### Calculated transverse speed of sound, band gap and bulk modulus of crystals of space group Pmc2_1 that contain nitrogen

The table below gives transverse speed of sound, band gap and bulk modulus for 6 crystals of space group Pmc2_1 that contain nitrogen. All values were obtained from PBEsol calculations carried out in VASP.

| crystal | transverse speed of sound (km/s) | band gap (eV) | bulk modulus (GPa) |
|---|---|---|---|
| InAlN2 | 3.80 | 1.336 | 165.98 |
| GaInAsN | 2.60 | 0.000 | 95.49 |
| ScInN2 | 2.88 | 1.714 | 139.24 |
| AlTlPN | 2.53 | 0.000 | 94.80 |
| B2PN | 8.21 | 0.701 | 235.59 |
| Al2PN | 4.78 | 0.477 | 127.91 |

Crystals with a larger band gap tend to have a higher bulk modulus as well, although the trend is not strict. Compared with B2PN, ScInN2 has a larger band gap (1.714 eV versus 0.701 eV) but a bulk modulus that is lower (139.24 GPa versus 235.59 GPa), contrary to the general tendency. A mean band gap of 1.017 eV is found for the 3 crystals that contain indium, compared with 0.393 eV for the rest.